Table of effective electron mass and volume per atom for crystals of space group Cm

We calculated the effective electron mass and volume per atom of 8 crystals of space group Cm with r2SCAN. The calculations were run in VASP 6.6.1, and the results are collected in the table below.

```
crystal	electron mass (mₑ)	volume per atom (Å³)
AlGa2Sb3	0.048	29.1
In2AsP	0.038	27.1
Ge7Te3Se3S	0.178	25.1
Ag10SbPS8	0.318	20.8
Al2In2BP5	0.448	20.3
AlGa3P2N2	0.173	15.3
Sc2AlInO6	0.528	11.6
Sc3AlIn2N6	0.521	11.4
```

- Of the crystals listed, Sc2AlInO6 has the largest effective electron mass, at 0.528 mₑ, and In2AsP has the smallest effective electron mass, at 0.038 mₑ.
- As a rule, crystals with a larger effective electron mass have a smaller volume per atom, though the tendency is not strict.
- Compare Ag10SbPS8 with AlGa3P2N2: the effective electron mass of Ag10SbPS8 is larger (0.318 mₑ against 0.173 mₑ), while its volume per atom is larger (20.8 Å³ against 15.3 Å³). This runs against the tendency.
- Averaged over the 4 crystals that contain indium, the effective electron mass is 0.384 mₑ, compared with 0.179 mₑ for the rest.

These results do not tell us whether every crystal here can be made. A few of them exist only on paper.